Calculated values of maximum gap near the Fermi level and maximum atomic spin moment for 13 tin-doped crystals follow. Method: HSE06. Program: VASP. Before these calculations, each structure was relaxed with r2SCAN.

```
crystal      crystal structure                             defect  max. gap near the Fermi level (eV)  max. spin moment of an atom (μB)
InS                          –  Sn-doped, sheet, cell of 36 atoms                                 1.7                              0.12
Al2In3P5                   R3m         Sn-doped, cell of 30 atoms                                 0.9                              0.16
AlS                          –  Sn-doped, sheet, cell of 36 atoms                                 2.4                              0.19
Al2Hg3S6                    R3         Sn-doped, cell of 33 atoms                                 0.8                              0.19
Al5In2As4P3                R3m         Sn-doped, cell of 42 atoms                                 1.2                              0.23
CdGeP2                   I-42d         Sn-doped, cell of 32 atoms                                 1.6                              0.29
PtS                   P4_2/mmc         Sn-doped, cell of 32 atoms                                 0.5                              0.31
YTaO4                     P2/c         Sn-doped, cell of 24 atoms                                 4.9                              0.31
Ag3SeNO3                   R3c         Sn-doped, cell of 32 atoms                                 0.9                              0.31
ScAl2GaO6                   R3         Sn-doped, cell of 40 atoms                                 3.6                              0.36
CdSe                  wurtzite         Sn-doped, cell of 36 atoms                                 0.3                              0.53
TiAl2O5                   Cmcm         Sn-doped, cell of 48 atoms                                 4.1                              0.78
Ba2NbFeO6                Fm-3m         Sn-doped, cell of 40 atoms                                 2.0                              4.23
```

No clear link between maximum atomic spin moment and maximum gap near the Fermi level appears here. The maximum atomic spin moment ranges from 0.12 μB for Sn-doped InS to 4.23 μB for Sn-doped Ba2NbFeO6.